We calculated the minimum direct gaps of 7 crystals of space group P6_3mc with PBE, using Elk. The results are collected in the table. Before these calculations, all structures had already been relaxed with PBEsol. The column for mean atomic mass came from the formula alone, not from the calculations.

```
crystal  mean atomic mass (u)  minimum direct gap (eV)
MgS                      28.2                    3.481
ZrSiC2                   35.8                    0.909
LiBeSb                   45.9                    1.214
ZnS                      48.7                    2.252
LiZnSb                   64.7                    0.425
SnC                      65.4                    0.919
SiSn                     73.4                    0.357
```

The mean atomic mass and the minimum direct gap mostly moved in opposite directions: where the mean atomic mass was higher, the minimum direct gap was usually smaller. An exception to this was found in ZnS compared with ZrSiC2: 48.7 u against 35.8 u for the mean atomic mass, which is higher for ZnS, but 2.252 eV against 0.909 eV for the minimum direct gap, which is larger for ZnS.